# Crystals that contain cobalt: net spin moment per atom and density

Using LDA in VASP, I worked out the net spin moment per atom and density for 12 crystals that contain cobalt, and these calculated values make up the table below. As is usual for LDA, the volumes are likely to be slightly too small and the densities therefore slightly too high. Calculations of this kind do not show whether all of these crystals can actually be made, and some of them exist only on paper.

| crystal | net moment per atom (μB) | density (g/cm³) |
|---|---|---|
| Co2PtIr2Ru (Pm) | 0.43 | 17.253 |
| Fe3Co4Pd4Pt (Pmm2) | 1.40 | 11.584 |
| ZnCo2Ag (C2/m) | 0.64 | 9.915 |
| Fe3Co2Pd2 (R3m) | 1.55 | 10.080 |
| CoNi2Pd3 (C2/m) | 0.70 | 11.079 |
| Co2Cu11Ag3 (P3m1) | 0.18 | 9.903 |
| CoRh (Fd-3m) | 0.94 | 11.294 |
| CoNi2O3 (Immm) | 0.10 | 7.470 |
| CoPt6Si (P4/mmm) | 0.00 | 18.575 |
| CoNiO2 (Pmmm) | 0.00 | 7.309 |
| TiFe5Co6 (P2/m) | 1.76 | 8.747 |
| TaCo4Ni2Mo (Amm2) | 0.07 | 11.751 |

The density and the net spin moment per atom do not appear to be related in any obvious way here.